## Surface energy and work function in a set of films with (10-10) faces that contain indium

This section reports calculated surface energy and work function for 11 films with (10-10) faces that contain indium. All values come from PBE calculations carried out in VASP.

```
crystal         crystal structure    film  surface energy (J/m²)  work function (eV)
Al2InN3(10-10)              P-3m1   5.2 Å                   2.62                3.87
ScInN2(10-10)                R-3m   4.7 Å                   2.35                4.42
YIn2N3(10-10)               P-3m1  11.8 Å                   2.14                4.83
InAlN2(10-10)                R-3m   3.6 Å                   1.69                4.40
LaInPt(10-10)               P-62m  20.2 Å                   1.03                2.94
In3Pd2(10-10)               P-3m1  12.0 Å                   0.97                4.34
Mg5In(10-10)                P-62m  14.4 Å                   0.71                3.44
InP(10-10)              NiAs type  10.1 Å                   0.55                5.32
InSn(10-10)             NiAs type  15.9 Å                   0.40                4.00
InCd3(10-10)                 R-3m   5.8 Å                   0.35                3.94
MgIn5(10-10)                P-62m  20.2 Å                   0.34                3.88
```

In terms of surface energy, Al2InN3(10-10) (2.62 J/m²) and MgIn5(10-10) (0.34 J/m²) mark the two ends of the range. There is no evident trend linking the work function to the surface energy across these entries. Among the crystals that contain nitrogen, 4 in all, the mean surface energy comes to 2.20 J/m², whereas the other entries give a mean of 0.62 J/m².